Crystals that contain hafnium: minimum direct gap, volume per atom, effective hole mass and effective electron mass

To get a feel for how such data can be read, we start from a table of 9 crystals that contain hafnium. Their minimum direct gap, volume per atom, effective hole mass and effective electron mass were calculated with r2SCAN in VASP 6.6.1.

```json
[
  {"crystal": "HfGeSn2As4", "structure": "Cm", "minimum direct gap (eV)": 0.86, "volume per atom (Å³)": 29.10, "hole mass (mₑ)": 0.70, "electron mass (mₑ)": 0.6},
  {"crystal": "HfSnO3", "structure": "cubic perovskite", "minimum direct gap (eV)": 2.13, "volume per atom (Å³)": 13.85, "hole mass (mₑ)": 0.41, "electron mass (mₑ)": 0.3},
  {"crystal": "Sr2HfSnO6", "structure": "Fm-3m", "minimum direct gap (eV)": 4.86, "volume per atom (Å³)": 13.63, "hole mass (mₑ)": 1.19, "electron mass (mₑ)": 0.4},
  {"crystal": "BaHfTi2O7", "structure": "Imma", "minimum direct gap (eV)": 3.00, "volume per atom (Å³)": 12.31, "hole mass (mₑ)": 0.71, "electron mass (mₑ)": 1.0},
  {"crystal": "ZrHf2TiO8", "structure": "P2/m", "minimum direct gap (eV)": 2.78, "volume per atom (Å³)": 12.02, "hole mass (mₑ)": 1.97, "electron mass (mₑ)": 1.6},
  {"crystal": "HfGeO4", "structure": "P2_1/c", "minimum direct gap (eV)": 3.31, "volume per atom (Å³)": 10.82, "hole mass (mₑ)": 1.82, "electron mass (mₑ)": 0.5},
  {"crystal": "Y4HfSi3O14", "structure": "R-3m", "minimum direct gap (eV)": 5.05, "volume per atom (Å³)": 10.80, "hole mass (mₑ)": 1.58, "electron mass (mₑ)": 1.0},
  {"crystal": "ZrHfSi2O8", "structure": "Imm2", "minimum direct gap (eV)": 3.64, "volume per atom (Å³)": 10.22, "hole mass (mₑ)": 1.76, "electron mass (mₑ)": 1.3},
  {"crystal": "HfSi2GeO8", "structure": "Immm", "minimum direct gap (eV)": 3.28, "volume per atom (Å³)": 9.36, "hole mass (mₑ)": 1.51, "electron mass (mₑ)": 0.4}
]
```

There is a clear inverse trend between the effective hole mass and the volume per atom. On the whole, the crystals with a larger effective hole mass show a smaller volume per atom. We should not expect the rule to hold for every pair. For ZrHf2TiO8 and HfSi2GeO8, the effective hole mass values are 1.97 mₑ and 1.51 mₑ, so ZrHf2TiO8 has the larger one, but the volume per atom values are 12.02 Å³ and 9.36 Å³, and the volume per atom of ZrHf2TiO8 is larger. Reading down the column, we find that the volume per atom is largest for HfGeSn2As4, at 29.10 Å³, and smallest for HfSi2GeO8, at 9.36 Å³. It is worth remembering that such calculations say nothing about whether each of these crystals can be produced, and a few of them exist only on paper.